For 13 crystals of three elements, the effective hole mass and minimum direct gap given below were calculated at the PBEsol level using CP2K 2026.2. The structures used here are those obtained from an earlier relaxation with LDA. The mean atomic mass column follows from the formulas and is not an outcome of the calculations.

| crystal | structure | hole mass (mₑ) | mean atomic mass (u) | minimum direct gap (eV) |
|---|---|---|---|---|
| SiGeO4 | P2_1 | 2.4 | 27.5 | 4.22 |
| AlGaO3 | C2/m | 4.0 | 28.9 | 3.31 |
| MgZnSe2 | P6_3mc | 0.3 | 61.9 | 1.56 |
| Ta3SbO10 | Pmm2 | 1.9 | 58.9 | 1.98 |
| ScNbO4 | P-4m2 | 1.2 | 33.6 | 2.17 |
| Ba3Sn2As4 | P2_1/c | 1.1 | 105.5 | 0.65 |
| Ge5Te4S | Cm | 0.1 | 90.6 | 0.34 |
| Si2GeN4 | Pm | 1.1 | 26.4 | 4.07 |
| Al3Sb2As | Imm2 | 0.2 | 66.6 | 1.01 |
| MgZn2S3 | Cc | 0.4 | 41.9 | 2.46 |
| ZrGeO4 | Pmmn | 1.7 | 38.0 | 1.35 |
| Sr2CaF6 | P-3m1 | 3.0 | 36.6 | 7.20 |
| Ta3NbO10 | Pm | 1.9 | 56.8 | 2.69 |

In terms of minimum direct gap, Sr2CaF6 (7.20 eV) and Ge5Te4S (0.34 eV) mark the two ends of the range. A larger minimum direct gap is, for the most part, accompanied by a lower mean atomic mass. Ta3SbO10 and ZrGeO4 run against this tendency. The minimum direct gap of Ta3SbO10 is larger (1.98 eV against 1.35 eV), yet its mean atomic mass is higher (58.9 u against 38.0 u).